Listed below are 9 crystals that contain nickel with their degrees of spin polarisation near the Fermi level, as computed with LDA in VASP. These calculations used structures relaxed in advance with PBEsol. The mean atomic mass is not a result of the calculations. It follows from the chemical formula.

| crystal | structure | degree of spin polarisation (%) | mean atomic mass (u) |
|---|---|---|---|
| Cr2NiS4 | C2/m | 40.89 | 41.56 |
| CoNi8 | I4/mmm | 77.35 | 58.72 |
| Ni5Pd3 | Pm | 77.50 | 76.59 |
| FeNi3Pd2 | P4mm | 66.08 | 74.13 |
| FeCoNiPd | P2/m | 66.57 | 69.97 |
| Mn2Ni3Cu3 | P4mm | 13.61 | 59.57 |
| MnNiB2P2 | Pm | 3.61 | 32.87 |
| FeCo2Ni3 | P4mm | 60.11 | 58.30 |
| CoNiPd2 | Pmmm | 67.84 | 82.62 |

Crystals with a higher degree of spin polarisation near the Fermi level generally have a higher mean atomic mass as well. CoNi8 departs from this tendency: its degree of spin polarisation near the Fermi level is higher than that of FeNi3Pd2 (77.35 % against 66.08 %), yet its mean atomic mass is lower (58.72 u against 74.13 u). FeCo2Ni3 and Mn2Ni3Cu3 also run counter to the tendency. Although FeCo2Ni3 has the higher degree of spin polarisation near the Fermi level, at 60.11 % compared with 13.61 %, its mean atomic mass of 58.30 u is lower than the 59.57 u of Mn2Ni3Cu3. The 4 crystals in the table that contain palladium differ in mean degree of spin polarisation near the Fermi level from the others: 69.50 % compared with 39.11 %. Of the crystals listed, Ni5Pd3 has the highest degree of spin polarisation near the Fermi level (77.50 %) and MnNiB2P2 the lowest (3.61 %).